### Table of maximum zone-centre phonon frequency without LO shift, elastic constant C13 and minimum optical phonon frequency for a set of crystals that contain indium

This report covers 8 crystals that contain indium. Their maximum zone-centre phonon frequency without LO shift, elastic constant C13 and minimum optical phonon frequency were obtained from MACE-MPA-0 calculations carried out in MACE 0.3.16 and are given in the following table. The mean atomic mass is included for reference. It is obtained from the formula and does not depend on the calculations.

```
crystal,"max. phonon at Γ, no LO shift (cm⁻¹)",C13 (GPa),min. optical phonon at Γ (cm⁻¹),mean atomic mass (u)
In2CdGeBi4 (I-42m),160.2,27.51,20,156.3
InAgSb2 (P-6m2),130.2,46.38,32,116.6
BaIn2SbP (P6_3mc),196.9,27.36,28,103.9
Ti12In2SiSn (P-6m2),237.7,80.42,78,59.4
LiMg2Sc3In2 (P-4m2),286.7,42.76,63,52.5
AlGa2In2N5 (R-3m),642.7,97.99,60,46.6
YSc4InN6 (P4mm),601.0,104.74,98,39.0
Sc3InO6 (R-3),667.0,105.14,117,34.6
```

Crystals with a higher minimum optical phonon frequency tend to have a higher elastic constant C13 as well, although the relation is not strict. One departure from the trend concerns BaIn2SbP and In2CdGeBi4. With a minimum optical phonon frequency of 28 cm⁻¹, BaIn2SbP lies above In2CdGeBi4 at 20 cm⁻¹, but its elastic constant C13, 27.36 GPa, is lower than that of In2CdGeBi4, 27.51 GPa. Among all entries, the elastic constant C13 is highest for Sc3InO6, with 105.14 GPa, and lowest for BaIn2SbP, with 27.36 GPa.